# Crystals of space group Imm2 that contain sulfur: formation energy and band gap

Calculations with PBEsol in VASP gave the formation energy and band gap of 14 crystals of space group Imm2 that contain sulfur. The table below shows the results.

| crystal | formation energy (eV/atom) | band gap (eV) |
|---|---|---|
| Zn7Se6S | -0.68 | 1.3 |
| Sn5Te2Se2S | -0.35 | 0.0 |
| ZnCd3SeS3 | -0.63 | 1.0 |
| Mg4Cd4Te3SeS4 | -0.81 | 0.9 |
| Sn2SeS3 | -0.41 | 0.6 |
| Mg4Cd4TeSe3S4 | -0.89 | 1.2 |
| Ge2SeS3 | -0.22 | 0.0 |
| Cd4HgS5 | -0.53 | 0.6 |
| Zn3Cd2TeS4 | -0.62 | 0.4 |
| CdHg2Se2S | -0.32 | 0.0 |
| GeBi2Te2S2 | -0.13 | 0.0 |
| Sc2GeSeS3 | -1.33 | 0.2 |
| MgZn4S3O2 | -1.19 | 0.8 |
| Hg3Se2S | -0.19 | 0.0 |

- Of the crystals in the table, GeBi2Te2S2 has the highest formation energy, at -0.13 eV/atom. Sc2GeSeS3 has the lowest, at -1.33 eV/atom.
- Most crystals with a higher formation energy show a smaller band gap.
- ZnCd3SeS3 goes against this tendency when set beside Sc2GeSeS3. Its formation energy is higher (-0.63 eV/atom against -1.33 eV/atom). Its band gap is larger (1.0 eV against 0.2 eV).
- Zn7Se6S and MgZn4S3O2 likewise depart from the pattern. Although Zn7Se6S has a higher formation energy (-0.68 eV/atom versus -1.19 eV/atom), its band gap is larger (1.3 eV versus 0.8 eV).

Band gaps calculated with PBEsol are usually smaller than measured ones. The calculations say nothing about whether every crystal here can be made. Some have so far been described only on paper.